The mean nearest-neighbour distance and density of 6 crystals that contain aluminium were calculated with MACE-MPA-0+D3(BJ) in MACE and are gathered in the table that follows. Unlike the other columns, the mean atomic mass comes from the formula alone and not from the calculations.

| crystal | structure | mean atomic mass (u) | mean nearest-neighbour distance (Å) | density (g/cm³) |
|---|---|---|---|---|
| Al3Ga3SbAs5 | Cm | 65.54 | 2.465 | 4.60 |
| Y2AlGaN4 | Cmmm | 41.32 | 2.096 | 5.48 |
| Al2GaInN4 | Pmm2 | 36.82 | 1.935 | 5.19 |
| Al2GaN3 | Imm2 | 27.62 | 1.899 | 4.26 |
| AlB2N3 | Cmc2_1 | 15.10 | 1.622 | 3.56 |
| AlB3N4 | Imm2 | 14.43 | 1.498 | 2.54 |

On the whole, the density follows the mean atomic mass. Where the mean atomic mass is higher, the density is usually higher too. Not every pair follows it, however. For Al3Ga3SbAs5 the mean atomic mass is 65.54 u and for Y2AlGaN4 it is 41.32 u, so Al3Ga3SbAs5 has the higher mean atomic mass, but its density of 4.60 g/cm³ is lower than the 5.48 g/cm³ found for Y2AlGaN4. The lower density of Al3Ga3SbAs5 comes entirely from the space its atoms occupy. At 23.657 Å³ per atom, compared with 12.515 Å³ for Y2AlGaN4, the larger volume more than offsets the heavier atoms. Of the crystals in the table, Y2AlGaN4 has the highest density, at 5.48 g/cm³, and AlB3N4 has the lowest, at 2.54 g/cm³. It should be kept in mind that calculations like these cannot tell whether all of the crystals are realisable, and some have never been made.